Calculations with PBE in VASP gave the volume per atom and density listed here for 17 crystals of space group Immm. The mean atomic mass came from the formula, not from the calculations.

| crystal | mean atomic mass (u) | volume per atom (Å³) | density (g/cm³) |
|---|---|---|---|
| SiC2 | 17 | 12.34 | 2.3 |
| PdCl4 | 50 | 30.41 | 2.7 |
| TiB2 | 23 | 11.26 | 3.4 |
| GaInP2 | 62 | 26.66 | 3.8 |
| Sc3As | 52 | 21.44 | 4.1 |
| ZnS | 49 | 18.14 | 4.5 |
| In2Ge2O3 | 60 | 20.12 | 5.0 |
| ScInTeSe | 92 | 28.09 | 5.4 |
| CdC2 | 45 | 13.85 | 5.5 |
| ZnC | 39 | 10.63 | 6.0 |
| Ti2SnTe2 | 94 | 23.01 | 6.8 |
| In3Sb | 117 | 28.25 | 6.9 |
| RbAl2W3 | 115 | 24.16 | 7.9 |
| BeAu2S2 | 93 | 16.31 | 9.5 |
| HfB | 95 | 14.78 | 10.6 |
| Rh | 103 | 14.05 | 12.2 |
| Au2Sb | 172 | 20.67 | 13.8 |

- On the whole, the mean atomic mass rose with the density, though not in every case.
- A counterexample was ZnC compared with GaInP2. Its density of 6.0 g/cm³ exceeded the 3.8 g/cm³ of GaInP2, but its mean atomic mass of 39 u was lower than the 62 u of GaInP2.
- Although the atoms of GaInP2 were heavier, its volume per atom of 26.66 Å³, against 10.63 Å³ for ZnC, made it the less dense of the two.
- CdC2 and Sc3As likewise departed from the tendency. With 5.5 g/cm³, CdC2 had a higher density than Sc3As, which had 4.1 g/cm³, but the mean atomic mass of CdC2 (45 u) was lower than that of Sc3As (52 u).
- The lower density of Sc3As came from the room its atoms occupied: 21.44 Å³ per atom, compared with 13.85 Å³ for CdC2. This outweighed their greater mass.
- Of all entries, the density was highest for Au2Sb (13.8 g/cm³) and lowest for SiC2 (2.3 g/cm³).